The table below lists the calculated ionisation energy, electron affinity and band gap of 12 films with (110) faces. All values were obtained with PBE+D3(BJ) in GPAW 26.7.0. Structural relaxation had been done separately, with PBEsol, prior to the calculations reported here.

```
crystal,crystal structure,film,ionisation energy (eV),electron affinity (eV),band gap (eV)
GaCuSe2(110),I-42d,5.9 Å,5.27,4.656,0.62
InP(110),zinc blende,12.5 Å,5.19,4.059,1.13
MgCdTe2(110),I-42d,11.4 Å,5.54,3.595,1.94
ZnS(110),zinc blende,9.5 Å,6.05,3.544,2.51
ZnBeO2(110),I-42d,9.0 Å,6.32,3.543,2.78
Mg2Si(110),antifluorite,4.5 Å,3.74,3.218,0.52
NaI(110),rock salt,11.3 Å,5.53,2.336,3.20
CsKS(110),half-Heusler,13.7 Å,3.22,1.477,1.74
K2SiF6(110),Fm-3m,11.5 Å,8.30,1.407,6.89
C(110),diamond,"6.3 Å, H-capped",3.32,1.053,2.26
CsCl(110),CsCl type,5.7 Å,5.45,1.043,4.41
KF(110),rock salt,20.6 Å,5.61,0.898,4.71
```

The band gap ranges from 0.52 eV for Mg2Si(110) to 6.89 eV for K2SiF6(110). When the crystals are compared pairwise, the one with the larger band gap mostly has the higher ionisation energy too. Against this trend, C(110) has a larger band gap than GaCuSe2(110) (2.26 eV versus 0.62 eV), and still the ionisation energy of C(110) is lower: 3.32 eV against 5.27 eV. A further exception appears for CsCl(110) and ZnS(110). Here CsCl(110) has a larger band gap, 4.41 eV compared with 2.51 eV, but an ionisation energy that is lower, 5.45 eV compared with 6.05 eV. Among the entries, 3 contain potassium. Their mean band gap is 4.45 eV, compared with 2.15 eV for the rest.